This table contains minimum direct gaps of 12 crystals that contain cadmium. The values come from HSE06@PBE calculations run in GPAW. Relaxation of the structures had been done separately with PBEsol. The mean atomic mass follows directly from the composition and is not a calculation result.

```
crystal,mean atomic mass (u),minimum direct gap (eV)
CdSe2O5 (C2/c),43.79,4.705
Mg2CdO3 (C2/m),34.84,3.932
Mg5Cd3S8 (P222),44.70,3.412
Mg2Cd2Te3Se (Fmm2),91.90,2.172
Cd2Pb2SeS3 (P3m1),101.80,2.092
MgCd2Te2S (I-4m2),89.40,1.923
Ga2CdTe4 (I-4),108.89,1.862
ZnCd3Se2S2 (Pm),78.08,1.791
Cd6TeSeS4 (R3),84.11,1.615
LiCdP (half-Heusler),50.11,1.422
Cd4Te3Se (Pmm2),113.93,1.274
Cd4HgTe5 (I-4),128.82,1.135
```

The data show a tendency for mean atomic mass to decrease as minimum direct gap increases: entries with a larger minimum direct gap mostly have a lower mean atomic mass. The tendency does not hold for Cd2Pb2SeS3 compared with LiCdP. With minimum direct gap values of 2.092 eV and 1.422 eV, their mean atomic masses are 101.80 u and 50.11 u, so the mean atomic mass of Cd2Pb2SeS3 is higher. The 6 crystals that contain tellurium have a mean minimum direct gap of 1.663 eV. For the others the mean is 2.892 eV.